**Computed substitution energy and density of states near the Fermi level for gallium-doped crystals that contain aluminium**

Listed below are 6 gallium-doped crystals that contain aluminium together with their substitution energy and density of states near the Fermi level, as calculated with LDA using VASP.

| crystal | crystal structure | defect | substitution energy (eV) | DOS within 0.4 eV of the Fermi level (states/eV per atom) |
|---|---|---|---|---|
| AlRh3 | P6_3/mmc | Ga-doped, cell of 24 atoms | 0.7 | 0.94 |
| Ta3AlC2 | P6_3/mmc | Ga-doped, cell of 48 atoms | 0.0 | 0.20 |
| BaAl4 | I4/mmm | Ga-doped, +1.5% biaxial strain in the (001) plane, cell of 25 atoms | -0.4 | 0.29 |
| Al10CoMo | R-3 | Ga-doped, cell of 48 atoms | 1.7 | 0.47 |
| Al5Cu2 | P-1 | Ga-doped, cell of 35 atoms | 0.2 | 0.32 |
| Al6Co | R-3m | Ga-doped, cell of 28 atoms | 0.2 | 0.50 |

The highest density of states near the Fermi level in the table belongs to Ga-doped AlRh3 (0.94 states/eV per atom), the lowest to Ga-doped Ta3AlC2 (0.20 states/eV per atom). For most pairs of crystals, the one with the higher substitution energy also has the higher density of states near the Fermi level. Ga-doped Ta3AlC2 and Ga-doped BaAl4 run against this tendency. Ga-doped Ta3AlC2 has the higher substitution energy of the two (0.0 eV and -0.4 eV), while its density of states near the Fermi level is lower (0.20 states/eV per atom and 0.29 states/eV per atom). Each defect is neutral. Its energy is taken for atoms exchanged with the pure elements.